Mean nearest-neighbour distance and maximum atomic spin moment for a set of crystals that contain cobalt

The mean nearest-neighbour distance and maximum atomic spin moment in the following table are calculated values. They were obtained with HSE06 in the unnamed code for 11 crystals that contain cobalt. The column with the mean atomic mass was not calculated in the simulations but taken from the formula of each crystal.

```
crystal	structure	mean nearest-neighbour distance (Å)	max. spin moment of an atom (μB)	mean atomic mass (u)
ZrCo	CsCl type	2.808	1.8	75.08
CoNiPd4Sn2	Pmmm	2.736	1.9	97.59
Co2NiPt5	I4/mmm	2.705	2.5	143.99
Ti2CoW	P4/mmm	2.667	1.6	84.63
MnCoIrGe	F-43m	2.582	3.9	94.68
Fe2CoGe	F-43m	2.506	3.1	60.81
InCoAgSe3	Cm	2.498	2.6	86.42
Al4CoAs4Se	R3m	2.444	2.6	54.55
CoPtCl6	R-3	2.348	2.7	58.34
BaCoF6	R-3m	1.962	3.6	38.78
CaCo2O6	P-31m	1.872	1.1	28.22
```

The largest mean nearest-neighbour distance in the table belongs to ZrCo and the smallest mean nearest-neighbour distance to CaCo2O6. As a tendency, a crystal with a higher mean atomic mass also has a larger mean nearest-neighbour distance. One exception is MnCoIrGe, whose mean atomic mass of 94.68 u is higher than the 75.08 u of ZrCo, whilst its mean nearest-neighbour distance, 2.582 Å, is smaller than 2.808 Å.